# Notes on degree of spin polarisation near the Fermi level and net spin moment per atom in crystals of four elements

The table lists degree of spin polarisation near the Fermi level and net spin moment per atom for 8 crystals of four elements, all calculated with PBE in VASP 6.6.1.

| crystal | structure | degree of spin polarisation (%) | net moment per atom (μB) |
|---|---|---|---|
| MnCrC2O6 | R-3 | 100.00 | 0.100 |
| VMnB2S6 | R-3 | 99.96 | 0.600 |
| CsYV2O6 | P4/mmm | 85.91 | 0.195 |
| La2VAlO6 | P4/mmm | 84.27 | 0.195 |
| CoCu2SiTe4 | I-42m | 40.38 | 0.316 |
| CrFeNi3Pt3 | P-4m2 | 19.45 | 1.012 |
| Al2CoPtRu2 | P4mm | 18.89 | 0.402 |
| HfTa2CrN4 | P3m1 | 13.81 | 0.181 |

- Between the degree of spin polarisation near the Fermi level and the net spin moment per atom there is no clear connection in this set.
- Averaged over the 3 crystals that contain oxygen, the net spin moment per atom is 0.163 μB. The remaining crystals average 0.502 μB.
- Matching degree of spin polarisation near the Fermi level does not mean matching net spin moment per atom here. MnCrC2O6 (100.00 %) has a net spin moment per atom of 0.100 μB, VMnB2S6 (99.96 %) one of 0.600 μB.